I ran mBJ calculations in VASP 6.6.1 for 11 crystals of three elements, and the table collects the resulting band gap and effective electron mass. The structures themselves come from an earlier relaxation with r2SCAN+D3(BJ). I include the mean atomic mass for reference. It depends only on the formula.

```
crystal	band gap (eV)	mean atomic mass (u)	electron mass (mₑ)
ZnH6C2 (P2_1/c)	5.79	10.6	1.20
AlB7N8 (Cm)	3.24	13.4	1.66
Hg2SO4 (P2/c)	2.96	71.0	0.46
MgSnO2 (P4mm)	2.55	43.8	0.57
ZnSnO2 (P4mm)	2.50	54.0	0.58
Al4Se3S (P3m1)	1.97	47.1	0.69
Hg2SeS (P2_1/m)	1.88	128.1	0.59
Hg2TeO4 (P2/c)	1.37	84.7	0.31
CdSnO2 (P4mm)	1.26	65.8	0.42
In2Se2S (P-3m1)	0.99	83.9	0.35
InSbSe3 (R3m)	0.86	94.7	0.21
```

If I sort the table by band gap, ZnH6C2 comes out on top at 5.79 eV and InSbSe3 at the bottom at 0.86 eV. Crystals with a larger effective electron mass mostly turn out to have a larger band gap as well. The tendency does not hold for Al4Se3S compared with Hg2SO4. Although the effective electron mass of Al4Se3S is larger (0.69 mₑ against 0.46 mₑ), its band gap, 1.97 eV, is smaller than the 2.96 eV of Hg2SO4. If I separate the 4 crystals that contain selenium from the others, their mean band gap comes to 1.43 eV, compared with 2.81 eV.